Table entries give the volume per atom, density of states near the Fermi level and formation energy for 13 crystals that contain platinum. These values come from r2SCAN+D3(BJ) calculations carried out in VASP. The mean atomic mass requires no calculation of the crystal. It is fixed by the composition.

```
crystal	volume per atom (Å³)	DOS within 0.2 eV of the Fermi level (states/eV per atom)	mean atomic mass (u)	formation energy (eV/atom)
PtS2 (P6_3/mmc)	18.25	0.607	86.40	0.106
NbPtSe2S2 (P-6m2)	20.00	0.688	85.01	-0.602
Pt2TeSeS2 (P3m1)	20.67	0.586	110.14	0.050
TaPt2Se6 (C2/m)	22.14	0.457	116.10	-0.520
TaPtSe4 (P-3m1)	22.25	0.356	115.32	-0.652
PtMoTe2Se2 (P3m1)	23.26	0.492	117.36	-0.214
NbPt2Te3Se3 (P3m1)	24.00	0.445	122.53	-0.489
TiPtTe2Se2 (Cm)	24.06	0.186	109.35	-0.746
HfPtTeSe3 (Pm)	24.15	0.103	123.01	-0.850
TiPtTe2Se2 (Pm)	24.27	0.136	109.35	-0.694
VPtTe4 (P2/m)	25.79	0.442	126.07	-0.396
TiPtTe4 (P2/m)	26.84	0.511	125.56	-0.535
NbPtTe4 (P2/m)	27.04	0.603	133.06	-0.325
```

Where the density of states near the Fermi level is higher, the formation energy is mostly higher too. The tendency does not hold for NbPtSe2S2 and PtMoTe2Se2. Of the two, NbPtSe2S2 has the higher density of states near the Fermi level, at 0.688 states/eV per atom compared with 0.492 states/eV per atom. Its formation energy, however, is lower: -0.602 eV/atom compared with -0.214 eV/atom.